**Defect formation energy, outward shift of the neighbours and maximum shift of a host atom across a set of gallium vacancies**

Each row of the table is one of 8 gallium vacancies, and the columns give the defect formation energy, outward shift of the neighbours and maximum shift of a host atom. These values were obtained by calculation with PBEsol in GPAW.

\begin{tabular}{lrrrrr}
\hline
crystal & crystal structure & defect & defect formation energy (eV) & mean outward shift of neighbours (Å) & max. shift of a host atom (Å) \\
\hline
MnGa2S4 & I-4 & Ga vacancy (site 1 of 2), cell of 34 atoms & 3.7 & 0.04 & 0.089 \\
Ti4AlGaC2 & P-6m2 & Ga vacancy, cell of 31 atoms & 2.9 & 0.00 & 0.032 \\
Al7Ga & Cmmm & Ga vacancy, cell of 31 atoms & 0.6 & -0.06 & 0.141 \\
GaAlP2 & R3m & Ga vacancy, cell of 27 atoms & 4.6 & -0.17 & 0.203 \\
Ga5BAs6 & Pmm2 & Ga vacancy (site 2 of 3), cell of 23 atoms & 2.9 & -0.26 & 0.333 \\
Al5Ga2As7 & C2 & Ga vacancy, cell of 27 atoms & 3.7 & -0.27 & 0.350 \\
Ga13C2 & R-3m & Ga vacancy (next to 6 Ga), cell of 29 atoms & 1.8 & -0.29 & 0.727 \\
GaInAs2 & Pm & Ga vacancy (site 4 of 4), cell of 31 atoms & 3.0 & -0.31 & 0.538 \\
\hline
\end{tabular}

Start by finding the ends of the range. The Ga vacancy in MnGa2S4 has the largest outward shift of the neighbours in the table, 0.04 Å, and the Ga vacancy in GaInAs2 has the smallest outward shift of the neighbours, -0.31 Å. In this table, maximum shift of a host atom and outward shift of the neighbours tend to pull against each other, with a larger maximum shift of a host atom in most cases pairing with a smaller outward shift of the neighbours.

The Ga vacancy in MnGa2S4 and the Ga vacancy in Ti4AlGaC2 run against this tendency. The Ga vacancy in MnGa2S4 has the larger maximum shift of a host atom of the two (0.089 Å and 0.032 Å), while its outward shift of the neighbours is larger (0.04 Å and 0.00 Å). Averaged over the 3 crystals that contain arsenic, the outward shift of the neighbours is -0.28 Å, compared with -0.10 Å for the remaining crystals. Each defect is neutral, and its energy is for atoms exchanged with the pure elements.